### Calculated defect formation energy, maximum shift of a host atom and outward shift of the neighbours of point defects in crystals that contain lithium

The table below gives the defect formation energy, maximum shift of a host atom and outward shift of the neighbours of 7 point defects in crystals that contain lithium, calculated with PBEsol in CP2K.

| crystal | crystal structure | defect | defect formation energy (eV) | max. shift of a host atom (Å) | mean outward shift of neighbours (Å) |
|---|---|---|---|---|---|
| Li2CdGe | Heusler | Ge vacancy, cell of 31 atoms | 1.03 | 0.1 | -0.023 |
| LiC6 | P6/mmm | Li vacancy, cell of 41 atoms | 0.15 | 0.0 | -0.025 |
| LiHg3 | P6_3/mmc | Hg vacancy, cell of 23 atoms | 0.58 | 0.1 | -0.066 |
| LiAlBr4 | Cmmm | Li vacancy, cell of 47 atoms | 3.41 | 0.1 | -0.069 |
| LiMgSb | half-Heusler | Li vacancy, cell of 23 atoms | 0.53 | 0.5 | -0.216 |
| LiBO2 | P2_1/c | O vacancy (3-fold site), cell of 31 atoms | 5.96 | 0.6 | -0.304 |
| LiHS | Pmc2_1 | S vacancy (site 2 of 2), cell of 23 atoms | 2.32 | 1.6 | -1.596 |

Crystals with a larger maximum shift of a host atom tend, on the whole, to have a smaller outward shift of the neighbours. An exception can be seen in the Ge vacancy in Li2CdGe, whose maximum shift of a host atom (0.1 Å) is larger than that of the Li vacancy in LiC6 (0.0 Å), while its outward shift of the neighbours (-0.023 Å) is larger than that of the Li vacancy in LiC6 (-0.025 Å).